**Calculated density and volume per atom of crystals of space group P4/mmm**

The density and volume per atom of 10 crystals of space group P4/mmm were computed at the PBE level with the unnamed plane-wave code. The table below gives the results.

```
crystal   density (g/cm³)  volume per atom (Å³)
HfO3                8.594                  10.9
PtB                12.852                  13.3
Zn3GeO              6.136                  15.4
BAs3                5.963                  16.4
Si2Ge3              4.818                  18.9
Pd4B                7.650                  18.9
CdS4                3.420                  23.4
La2O3               4.431                  24.4
Ca2TeSe             4.006                  29.7
Sc2GeTe2            3.286                  42.2
```

Crystals with a larger volume per atom mostly had a lower density. Pd4B and BAs3 went against this tendency. Pd4B had the larger volume per atom (18.9 Å³ against 16.4 Å³), yet its density (7.650 g/cm³) was higher than that of BAs3 (5.963 g/cm³). Although its volume per atom was larger, Pd4B had the higher density of the two. This followed from its higher mean atomic mass (87 u for Pd4B, 59 u for BAs3), since density is mean atomic mass over volume per atom.